## Crystals that contain sodium: formation energy, band gap on the k-point mesh and net spin moment per atom

Computed with PBE+U (VASP 6.6.1): formation energy, band gap on the k-point mesh and net spin moment per atom for 8 crystals that contain sodium. Zero stands for any gap under 0.1 eV.

| crystal | structure | formation energy (eV/atom) | gap on the k-point mesh (eV) | net moment per atom (μB) |
|---|---|---|---|---|
| NaMnSbO4 | P4_322 | -2.003 | 1.45 | 0.00 |
| Na3V6O13 | C2/m | -2.377 | 0.35 | 0.32 |
| NaTa4Fe5O18 | Cm | -2.455 | 1.92 | 0.18 |
| Na4Mn3FeO8 | P2/m | -1.968 | 1.36 | 0.06 |
| Na2Nb4Mn2O13 | C2/m | -2.742 | 1.70 | 0.00 |
| K3Na3CoO4 | P6_3mc | -1.373 | 0.84 | 0.27 |
| Na4Mn2O5 | Fddd | -1.891 | 1.93 | 0.00 |
| NaMnAgF6 | P4_2nm | -2.433 | 0.94 | 0.33 |

Crystals with a larger net spin moment per atom mostly have a smaller band gap on the k-point mesh. One exception is NaTa4Fe5O18. Its net spin moment per atom is larger than that of NaMnSbO4 (0.18 μB vs 0.00 μB), but its band gap on the k-point mesh is larger (1.92 eV vs 1.45 eV). Split the table: the 5 crystals that contain manganese average 0.08 μB in net spin moment per atom, the others 0.26 μB. Whether every crystal here can actually be made is not something these calculations tell you. Some are purely hypothetical.